For each of 9 crystals of the CdI2 type that contain silver, the file records the lattice parameter c and mean nearest-neighbour distance as calculated with PBEsol using VASP.

```
crystal  c (Å)  mean nearest-neighbour distance (Å)
Ag2H     4.887                                 2.12
Ag2O     4.967                                 2.29
Ag2F     5.735                                 2.45
In2Ag    6.699                                 2.87
CoAg2    6.800                                 2.69
LiAg2    6.878                                 2.76
Ag2Au    7.004                                 2.85
Ag2Pt    7.035                                 2.79
AgAu2    7.112                                 2.86
```

- Across the set, lattice parameter c ranges from 4.887 Å for Ag2H to 7.112 Å for AgAu2.
- As a rule, though not without exception, a larger lattice parameter c is accompanied by a larger mean nearest-neighbour distance in this set.
- Ag2Pt and In2Ag go against this tendency. The lattice parameter c of Ag2Pt is larger (7.035 Å compared with 6.699 Å), but its mean nearest-neighbour distance, at 2.79 Å, is smaller than the 2.87 Å of In2Ag.